In the table below, 7 crystals of four elements are listed together with their band gap, Young's modulus and transverse speed of sound, which were calculated with PBE using VASP.

| crystal | structure | band gap (eV) | Young's modulus (GPa) | transverse speed of sound (km/s) |
|---|---|---|---|---|
| ScAlGaN3 | I4mm | 0.8 | 348.51 | 5.320 |
| HfGeSn2O8 | Immm | 1.2 | 233.48 | 3.567 |
| Ba2Sn3PbO9 | P4/mmm | 0.7 | 210.48 | 3.347 |
| AlIn2As2P | Cm | 0.5 | 80.53 | 2.622 |
| MgZn3TeS3 | Amm2 | 1.1 | 66.86 | 2.535 |
| HgSiAsN | P3m1 | 0.0 | 89.02 | 2.240 |
| GaIn2Sb2P | P3m1 | 0.0 | 61.68 | 2.173 |

Crystals with a larger band gap mostly have a higher transverse speed of sound as well. MgZn3TeS3 and Ba2Sn3PbO9 run against this tendency. Although MgZn3TeS3 has the larger band gap (1.1 eV, compared with 0.7 eV for Ba2Sn3PbO9), its transverse speed of sound of 2.535 km/s is lower than the 3.347 km/s of Ba2Sn3PbO9.